The elastic constant C44, volume per atom, density and Poisson's ratio of 6 crystals of two elements were calculated with HSE06, using the unnamed plane-wave code, and are given in the table.

| crystal | C44 (GPa) | volume per atom (Å³) | density (g/cm³) | Poisson's ratio |
|---|---|---|---|---|
| TaGe (rock salt) | 38 | 17.8 | 11.86 | 0.306 |
| V2In (I4/mmm) | 115 | 15.7 | 7.63 | 0.234 |
| RuGe2 (I4/mcm) | 85 | 15.3 | 8.93 | 0.293 |
| V2Ga (I4/mmm) | 120 | 13.6 | 6.97 | 0.252 |
| MgO (wurtzite) | 65 | 11.8 | 2.84 | 0.320 |
| Ti3N2 (R-3m) | 135 | 11.0 | 5.20 | 0.225 |

Elastic constant C44 tends to be lower where Poisson's ratio is higher. Compare V2Ga and V2In. V2Ga has a higher Poisson's ratio (0.252 vs 0.234), but its elastic constant C44 is higher: 120 GPa vs 115 GPa. Poisson's ratio is highest for MgO (0.320) and lowest for Ti3N2 (0.225).